Here we compare mean nearest-neighbour distance, formation energy and density for 10 crystals that contain cadmium. The values come from calculations with MACE-MPA-0+D3(BJ), run in MACE 0.3.16.

| crystal | structure | mean nearest-neighbour distance (Å) | formation energy (eV/atom) | density (g/cm³) |
|---|---|---|---|---|
| ZnCd3O4 | P-43m | 2.076 | −1.24 | 6.3 |
| Zn4CdSe5 | I-4m2 | 2.479 | −0.66 | 5.3 |
| CdGe2SnO7 | C2 | 1.827 | −1.78 | 5.6 |
| MnCdTe2 | Cm | 2.755 | −0.21 | 5.3 |
| Mg2ZnCdS4 | C2/m | 2.571 | −1.08 | 4.2 |
| Zn3CdSn2O6 | Pmm2 | 2.025 | −1.24 | 5.6 |
| Mg3Zn2Cd3S8 | C2/m | 2.579 | −0.97 | 4.6 |
| Zn3CdO4 | P-43m | 2.024 | −1.45 | 5.9 |
| MgCd2SnO4 | Pmm2 | 2.074 | −1.59 | 5.7 |
| Zn5CdO6 | Cm | 2.000 | −1.49 | 5.8 |

- As a rule, a higher formation energy goes with a larger mean nearest-neighbour distance. Some crystals may not follow it.
- Zn3CdO4 goes against this. Its formation energy is higher than that of MgCd2SnO4, −1.45 eV/atom against −1.59 eV/atom. Yet its mean nearest-neighbour distance is smaller: 2.024 Å against 2.074 Å.
- The highest formation energy belongs to MnCdTe2 (−0.21 eV/atom). The lowest formation energy belongs to CdGe2SnO7 (−1.78 eV/atom).